### Point defects in crystals that contain tellurium: distance to the site's neighbours and density of states near the Fermi level

GPAW 26.7.0 calculations with PBEsol gave the distance to the site's neighbours and density of states near the Fermi level of the 12 point defects in crystals that contain tellurium tabulated below.

| crystal | crystal structure | defect | mean distance to neighbours (Å) | DOS within 0.4 eV of the Fermi level (states/eV per atom) |
|---|---|---|---|---|
| WTe2 | – | 6.25% Br, sheet | 2.73 | 0.207 |
| InAuTe2 | R3m | 25% Si | 2.70 | 0.283 |
| Hf2TeSe2S | – | 12.5% Nb, sheet | 2.63 | 0.302 |
| HfTeSe | – | 25% Nb, sheet | 2.71 | 0.370 |
| SnTeSe | – | 14.3% As, sheet | 2.68 | 0.396 |
| GaInTe2 | P4/mmm | 25% Pb | 3.08 | 0.411 |
| MoTe2 | – | 12.5% Bi, sheet | 3.08 | 0.417 |
| GaIn2Te2Se | P3m1 | Si-doped, cell of 24 atoms | 2.78 | 0.417 |
| CuTe | – | 25% Cl, sheet | 2.39 | 0.500 |
| FeTe2 | Pnnm | 25% Co | 2.54 | 0.530 |
| Ti2PTe2 | – | 25% B, sheet | 2.31 | 0.579 |
| TiMoTe4 | – | 25% Bi, sheet | 3.09 | 0.613 |

In this table, the density of states near the Fermi level does not follow the distance to the site's neighbours in any clear way.